Below are 14 crystals that contain titanium. Their band gap and effective hole mass come from calculations with GLLB-SC in GPAW. The relaxation of the structures was done beforehand, with r2SCAN. The mean atomic mass follows from the formula alone. It is not a result of the calculations.

```json
[
  {"crystal": "MgTiSe3", "structure": "R-3", "band gap (eV)": 0.978, "mean atomic mass (u)": 62, "hole mass (mₑ)": 0.4},
  {"crystal": "PbTiO3", "structure": "cubic perovskite", "band gap (eV)": 3.055, "mean atomic mass (u)": 61, "hole mass (mₑ)": 0.5},
  {"crystal": "PbTiO3", "structure": "P4mm", "band gap (eV)": 3.186, "mean atomic mass (u)": 61, "hole mass (mₑ)": 0.6},
  {"crystal": "Ti2SnPbO6", "structure": "P4mm", "band gap (eV)": 1.927, "mean atomic mass (u)": 52, "hole mass (mₑ)": 0.6},
  {"crystal": "TiAl2Ru", "structure": "F-43m", "band gap (eV)": 0.962, "mean atomic mass (u)": 51, "hole mass (mₑ)": 0.6},
  {"crystal": "TiSiC2", "structure": "P6_3mc", "band gap (eV)": 1.996, "mean atomic mass (u)": 25, "hole mass (mₑ)": 0.8},
  {"crystal": "TiSiS4", "structure": "I4_1/amd", "band gap (eV)": 1.742, "mean atomic mass (u)": 34, "hole mass (mₑ)": 1.1},
  {"crystal": "TiNbSbO6", "structure": "P-1", "band gap (eV)": 3.602, "mean atomic mass (u)": 40, "hole mass (mₑ)": 1.3},
  {"crystal": "TiSi2GeO8", "structure": "P-1", "band gap (eV)": 3.867, "mean atomic mass (u)": 25, "hole mass (mₑ)": 1.6},
  {"crystal": "TiSi3O8", "structure": "C2/m", "band gap (eV)": 3.890, "mean atomic mass (u)": 22, "hole mass (mₑ)": 1.8},
  {"crystal": "TiSi3O8", "structure": "P3m1", "band gap (eV)": 6.808, "mean atomic mass (u)": 22, "hole mass (mₑ)": 1.8},
  {"crystal": "HfTi3O8", "structure": "C2/m", "band gap (eV)": 3.974, "mean atomic mass (u)": 38, "hole mass (mₑ)": 2.4},
  {"crystal": "HfTiSi2O8", "structure": "Pmmm", "band gap (eV)": 3.522, "mean atomic mass (u)": 34, "hole mass (mₑ)": 2.4},
  {"crystal": "Ti2SiSnO8", "structure": "Pmmm", "band gap (eV)": 3.313, "mean atomic mass (u)": 31, "hole mass (mₑ)": 3.3}
]
```

- In most cases, a larger band gap goes with a larger effective hole mass. There may be exceptions.
- TiSi3O8 (C2/m) does not fit the trend when compared with Ti2SiSnO8. It has the larger band gap of the two (3.890 eV and 3.313 eV). However, its effective hole mass is smaller (1.8 mₑ and 3.3 mₑ).
- The same happens with PbTiO3 (cubic perovskite) and TiSiS4. PbTiO3 (cubic perovskite) has a larger band gap than TiSiS4, 3.055 eV compared with 1.742 eV. Its effective hole mass is smaller, though: 0.5 mₑ compared with 1.1 mₑ.
- The largest band gap belongs to TiSi3O8 (P3m1), with 6.808 eV. The smallest band gap belongs to TiAl2Ru, with 0.962 eV.